Calculations with PET-MAD-S 1.6 in UPET 0.3.1 provide the surface energy and mean nearest-neighbour distance of the 11 films that contain titanium compiled below.

\begin{tabular}{lrrrr}
\hline
crystal & crystal structure & film & surface energy (J/m²) & mean nearest-neighbour distance (Å) \\
\hline
Ti3WC4(11-20) & R-3m & 7.6 Å & 3.6 & 2.078 \\
ZrTi2N3(001) & Immm & 4.6 Å & 3.3 & 2.123 \\
Zr2Ti2NbN5(100) & C2/m & 4.5 Å & 2.6 & 2.014 \\
HfTi3(100) & Imm2 & 6.0 Å & 2.1 & 2.816 \\
ZrTiSi2(100) & Pmn2\_1 & 7.5 Å & 2.0 & 2.502 \\
TiNbGe4(110) & F222 & 8.7 Å & 1.9 & 2.587 \\
TiSi2(001) & Cmcm & 7.2 Å & 1.9 & 2.462 \\
TiSiGe(010) & P2\_1/c & 7.3 Å & 1.8 & 2.463 \\
TiCu(11-20) & WC type & 6.8 Å & 1.8 & 2.549 \\
TiTaS2(100) & Imm2 & 4.9 Å & 1.4 & 2.449 \\
CaTiO3(001) & Pnma & 8.0 Å & 1.3 & 1.962 \\
\hline
\end{tabular}

With 3.6 J/m², Ti3WC4(11-20) shows the highest surface energy of the crystals listed, whereas CaTiO3(001) shows the lowest surface energy, 1.3 J/m². No clear relation between mean nearest-neighbour distance and surface energy is apparent in this table. The mean surface energy is 2.6 J/m² among the 3 crystals that contain zirconium and 2.0 J/m² among the remainder.